**Table of films that contain palladium with density of states near the Fermi level, work function and maximum atomic spin moment**

This table covers 6 films that contain palladium. For each crystal it gives the density of states near the Fermi level, work function and maximum atomic spin moment. The values come from calculations with PBE in CP2K. Structure relaxation was done separately, with PBEsol.

| crystal | crystal structure | film | DOS within 0.2 eV of the Fermi level (states/eV per atom) | work function (eV) | max. spin moment of an atom (μB) |
|---|---|---|---|---|---|
| Mn2AgPdAs2(001) | P-4m2 | 19.5 Å | 0.423 | 4.06 | 4.45 |
| Fe2PdPt(110) | Pmmm | 8.7 Å | 0.850 | 4.63 | 3.21 |
| FeNi3Pd(100) | – | 7 Å, Pd at the surface | 1.009 | 4.69 | 2.66 |
| Co2Pd(110) | – | 7 Å, Pd at the surface | 1.053 | 4.29 | 2.00 |
| Fe2Ni3PdB3(010) | – | 8 Å, Pd at the surface | 0.650 | 4.17 | 1.98 |
| NiPd(110) | P4/mmm | 3.8 Å | 1.562 | 4.78 | 0.89 |

Crystals with a higher density of states near the Fermi level mostly have a smaller maximum atomic spin moment. Compare FeNi3Pd(100) with Fe2Ni3PdB3(010). FeNi3Pd(100) has a density of states near the Fermi level of 1.009 states/eV per atom, Fe2Ni3PdB3(010) one of 0.650 states/eV per atom. Still, FeNi3Pd(100) has a larger maximum atomic spin moment, with 2.66 μB against 1.98 μB.